## Change in volume per atom and distance to the site's neighbours calculated for point defects in crystals that contain tellurium

Using VASP, the change in volume per atom and distance to the site's neighbours were calculated at the r2SCAN level for 21 point defects in crystals that contain tellurium, and the values are summarised in the following table.

| crystal | crystal structure | defect | change in volume (%) | mean distance to neighbours (Å) |
|---|---|---|---|---|
| Ag2Te | P2_1/c | 6.25% Pb | 3.418 | 3.210 |
| Ge4SnTe5 | Cm | 20% Bi | 0.581 | 3.103 |
| ScTe | P6_3/mmc | 25% Y | 3.766 | 3.074 |
| Ge4Sn3Te6Se | Cm | Ga-doped, cell of 42 atoms | -0.319 | 3.073 |
| HgTe | zinc blende | 12.5% Sb | 4.024 | 3.003 |
| AlCuTe2 | I-42d | Pb-doped, cell of 32 atoms | 2.531 | 2.968 |
| PbTe | rock salt | Hf-doped, cell of 32 atoms | -0.990 | 2.955 |
| PdTe2 | Pa-3 | Cl-doped, cell of 24 atoms | -0.243 | 2.897 |
| MgCd2Hg2Te5 | I-4m2 | Bi-doped, cell of 30 atoms | 0.467 | 2.831 |
| GaInCuAgTe4 | I-4 | 20% Hg | 0.686 | 2.813 |
| GaCuTe2 | I-42d | 12.5% Ge | 0.889 | 2.756 |
| MgCd2Hg3Te6 | P3m1 | 16.7% Au | -1.584 | 2.751 |
| MgHg3Te4 | I-42m | Sb-doped, cell of 32 atoms | -0.279 | 2.749 |
| GaAgTe2 | I-42d | Li-doped, cell of 32 atoms | -0.332 | 2.697 |
| Li2Te | antifluorite | 25% As | -5.695 | 2.637 |
| Cd2TeS | P3m1 | 25% Al | -2.547 | 2.587 |
| ZnCu2SiTe4 | I-42m | Sb-doped, cell of 32 atoms | -0.313 | 2.555 |
| Cd4TeSe3 | Pmm2 | 25% Al | -3.848 | 2.502 |
| CdHgTeS | P-4m2 | 12.5% Ga | -0.336 | 2.500 |
| ScCuTeS | Pmm2 | Zr-doped, cell of 32 atoms | -0.184 | 2.453 |
| ZnTe | P6_422 | 8.33% As | -2.125 | 2.446 |

At 3.210 Å, the distance to the site's neighbours of Ag2Te with 6.25% Pb is the largest in the set. The smallest value, 2.446 Å, belongs to ZnTe with 8.33% As. Crystals with a larger change in volume per atom generally have a larger distance to the site's neighbours as well.

The comparison of Zr-doped ScCuTeS with MgCd2Hg3Te6 with 16.7% Au runs counter to this trend. Although Zr-doped ScCuTeS has the larger change in volume per atom of the two (-0.184 % against -1.584 %), its distance to the site's neighbours is smaller (2.453 Å against 2.751 Å). A further exception is GaCuTe2 with 12.5% Ge: its change in volume per atom of 0.889 % is larger than that of Ga-doped Ge4Sn3Te6Se (-0.319 %), yet its distance to the site's neighbours, 2.756 Å, is smaller than the 3.073 Å found for Ga-doped Ge4Sn3Te6Se.